Crystals that contain lead: band gaps

Here are 6 crystals that contain lead. The columns show band gaps. These are calculated values. The method is G0W0@PBEsol, and the program is VASP 6.6.1. The structures came from an earlier relaxation. That relaxation used PBEsol. The mean atomic mass is known from the formula alone. The calculations do not produce it.

| crystal | mean atomic mass (u) | band gap (eV) |
|---|---|---|
| BaHf2PbO6 (Pmm2) | 79.75 | 4.5 |
| CsPbF3 (cubic perovskite) | 79.42 | 4.4 |
| PbBr2 (fluorite) | 122.34 | 3.6 |
| PbTiO3 (P4mm) | 60.61 | 3.5 |
| Sr2ZrPbO6 (P4mm) | 56.97 | 1.6 |
| PbSe (zinc blende) | 143.09 | 0.9 |

BaHf2PbO6 has the largest band gap in the table, at 4.5 eV. PbSe has the smallest, at 0.9 eV. In this set, the band gap does not follow the mean atomic mass in any clear way.